The table below lists the maximum shift of a host atom and outward shift of the neighbours of 10 point defects in crystals that contain germanium, all calculated with PBEsol in GPAW.

```
crystal    crystal structure                                                                         defect  max. shift of a host atom (Å)  mean outward shift of neighbours (Å)
Ge2SeS                     –                                            Se vacancy, sheet, cell of 31 atoms                          0.613                                -0.410
Si2Ge3Sn                Imm2                                                   Sn vacancy, cell of 29 atoms                          0.622                                -0.394
Si3Ge2                  Imm2                                     Si vacancy (site 1 of 6), cell of 29 atoms                          0.339                                -0.265
SiGe                    Imm2                                                   Si vacancy, cell of 31 atoms                          0.345                                -0.235
Si2Ge                  P-3m1           Ge vacancy, +1% biaxial strain in the (0001) plane, cell of 23 atoms                          0.450                                -0.222
GeTe                     R3m  Ge-on-Te antisite, −1.5% biaxial strain in the (0001) plane, cell of 32 atoms                          0.307                                -0.208
W3MoSi7Ge               Pmm2                              Ge-on-Si antisite (site 1 of 5), cell of 24 atoms                          0.025                                 0.021
Si4Ge3Sn                P3m1                             Ge-on-Si antisite (next to 4 Ge), cell of 32 atoms                          0.046                                 0.036
Si9Ge                    R3m                              Ge-on-Si antisite (site 3 of 9), cell of 30 atoms                          0.040                                 0.038
GeSiC2                   R3m                     Ge-on-C antisite (next to 1 Ge and 3 Si), cell of 28 atoms                          0.280                                 0.276
```

The outward shift of the neighbours is largest for the Ge-on-C antisite in GeSiC2 (0.276 Å) and smallest for the Se vacancy in Ge2SeS (-0.410 Å). Where the maximum shift of a host atom is larger, the outward shift of the neighbours is mostly smaller, though not in every case. Compare the Ge-on-C antisite in GeSiC2 and the Ge-on-Si antisite in W3MoSi7Ge. Although the Ge-on-C antisite in GeSiC2 has the larger maximum shift of a host atom (0.280 Å, with 0.025 Å for the Ge-on-Si antisite in W3MoSi7Ge), its outward shift of the neighbours is larger, at 0.276 Å against 0.021 Å.